Calculated values of the surface energy, mean nearest-neighbour distance and work function are presented for 9 films with (010) faces. The calculations were carried out with VASP at the PBE level.

```
crystal,crystal structure,film,surface energy (J/m²),mean nearest-neighbour distance (Å),work function (eV)
TiPtSi2(010),Pmc2_1,9.4 Å,1.3,2.42,4.8
CoPdSi2(010),P2_1/m,9.9 Å,1.7,2.28,4.7
NiIrSi2(010),Pmc2_1,12.0 Å,2.6,2.33,4.6
PdSi(010),Pnma,6.9 Å,1.3,2.40,4.6
ZrP2(010),Pnma,7.0 Å,1.4,2.45,4.5
BiSb(010),P2_1/m,13.4 Å,0.4,2.95,4.1
CuAuSn8(010),C222,17.6 Å,0.3,2.80,4.0
CaLa5(010),C2/m,3.8 Å,0.8,3.48,2.9
K2CuAs(010),Cmcm,7.6 Å,0.4,2.74,1.8
```

CaLa5(010) shows the largest mean nearest-neighbour distance of the set (3.48 Å). At the other end lies CoPdSi2(010), with 2.28 Å. In broad terms, the surface energy tends to be lower where the mean nearest-neighbour distance is larger. Comparing CaLa5(010) with CuAuSn8(010) illustrates a departure from the trend. With a mean nearest-neighbour distance of 3.48 Å against 2.80 Å, CaLa5(010) might be expected to follow the pattern, yet its surface energy of 0.8 J/m² is higher than the 0.3 J/m² found for CuAuSn8(010).